Volume per atom, lattice parameter c and band gap across crystals of space group R3 that contain hydrogen

For 10 crystals of space group R3 that contain hydrogen, volume per atom, lattice parameter c and band gap were calculated with PBEsol, using GPAW. The results are tabulated below.

```
crystal,volume per atom (Å³),c (Å),band gap (eV)
SrAl3Ge3Pb2H3,18.73,14.5576,0.000
Sr2CaGa3Si3H3,17.81,14.3943,0.228
Sr2Al3Ge3PbH3,18.91,14.6570,0.278
Sr3Ga3Si2GeH3,18.43,14.5852,0.320
SrCa2Ga3Ge3H3,17.71,14.2551,0.350
Sr2CaGa3Sn3H3,20.79,14.9231,0.362
Sr2CaGa3Ge3H3,18.26,14.4726,0.390
CsKPbH6O6,11.74,12.2424,2.125
CsKSnH6O6,11.34,11.9507,3.518
CsKGeH6O6,10.78,11.7488,3.825
```

A larger band gap generally goes with a smaller volume per atom, though not in every case. Sr2CaGa3Sn3H3 and Sr2CaGa3Si3H3 break the pattern. Band gap: 0.362 eV for Sr2CaGa3Sn3H3, 0.228 eV for Sr2CaGa3Si3H3. Volume per atom: 20.79 Å³ for Sr2CaGa3Sn3H3, 17.81 Å³ for Sr2CaGa3Si3H3, so the volume per atom of Sr2CaGa3Sn3H3 is larger. The same break in the trend shows for Sr2CaGa3Ge3H3 and SrCa2Ga3Ge3H3. The band gap of Sr2CaGa3Ge3H3 is larger, 0.390 eV against 0.350 eV, while its volume per atom (18.26 Å³) is larger than that of SrCa2Ga3Ge3H3 (17.71 Å³). As usual for PBEsol, the band gaps here are likely smaller than measured ones.